Table of transverse speed of sound, density of states near the Fermi level and volume per atom for crystals of two elements

The table below lists the transverse speed of sound, density of states near the Fermi level and volume per atom of 12 crystals of two elements, which I calculated with HSE06 in the unnamed code.

```
crystal             transverse speed of sound (km/s)  DOS within 0.2 eV of the Fermi level (states/eV per atom)  volume per atom (Å³)
TaC (rock salt)                                  4.1                                                       0.26                  11.0
Al3Co2 (P-3m1)                                   4.1                                                       0.55                  13.2
V2Al (I4/mmm)                                    4.5                                                       0.49                  13.9
MoP2 (Cmc2_1)                                    4.9                                                       0.12                  14.4
CoPt3 (Cu3Au type)                               2.1                                                       0.57                  14.6
WGe2 (I4/mmm)                                    3.7                                                       0.11                  14.9
NbGe2 (P6_222)                                   3.9                                                       0.33                  16.0
NbGe2 (I4/mmm)                                   4.0                                                       0.25                  16.1
Nb2Ru (I4/mmm)                                   2.7                                                       0.56                  16.3
Au4W (I4/m)                                      1.4                                                       0.70                  16.9
TaGe (rock salt)                                 2.5                                                       0.49                  17.8
Ta3In (P4/mmm)                                   2.4                                                       0.40                  18.7
```

The transverse speed of sound ranges from 1.4 km/s for Au4W to 4.9 km/s for MoP2. I see a tendency for the transverse speed of sound to run against the volume per atom: where the volume per atom is larger, the transverse speed of sound is mostly lower. I find that NbGe2 (I4/mmm) and CoPt3 break the tendency. NbGe2 (I4/mmm) has the larger volume per atom (16.1 Å³ to 14.6 Å³), while its transverse speed of sound, 4.0 km/s, is higher than that of CoPt3, 2.1 km/s. MoP2 and TaC are a second exception: MoP2 has the larger volume per atom (14.4 Å³ against 11.0 Å³), yet its transverse speed of sound of 4.9 km/s is higher than the 4.1 km/s of TaC.